**Mean nearest-neighbour distance, surface energy and band gap for a set of films that contain indium**

Calculated with PBEsol in the unnamed plane-wave code, the mean nearest-neighbour distance, surface energy and band gap of 6 films that contain indium are collected in the table below.

\begin{tabular}{lrrrrr}
\hline
crystal & crystal structure & film & mean nearest-neighbour distance (Å) & surface energy (J/m²) & band gap (eV) \\
\hline
In4AsP3(11-20) & R3m & 4.2 Å & 2.5002 & 0.531 & 1.663 \\
La2ScInO6(010) & P2\_1/c & 11.3 Å & 2.1373 & 1.167 & 2.791 \\
Li2InSbSe4(100) & I-4m2 & 13.9 Å & 2.6886 & 0.272 & 0.000 \\
Ga2In2AsN3(11-20) & R3m & 7.1 Å & 2.0139 & 0.819 & 0.376 \\
AlInSbAs(11-20) & P3m1 & 13.0 Å & 2.5421 & 0.514 & 0.780 \\
Ga4InP5(11-20) & R3m & 3.9 Å & 2.3080 & 0.643 & 1.777 \\
\hline
\end{tabular}

By and large, surface energy increases along with band gap across these crystals. Against the tendency, In4AsP3(11-20) shows a larger band gap than Ga2In2AsN3(11-20) (1.663 eV vs. 0.376 eV), while its surface energy is lower (0.531 J/m² vs. 0.819 J/m²). The largest band gap in the table belongs to La2ScInO6(010) (2.791 eV), the smallest to Li2InSbSe4(100) (0.000 eV).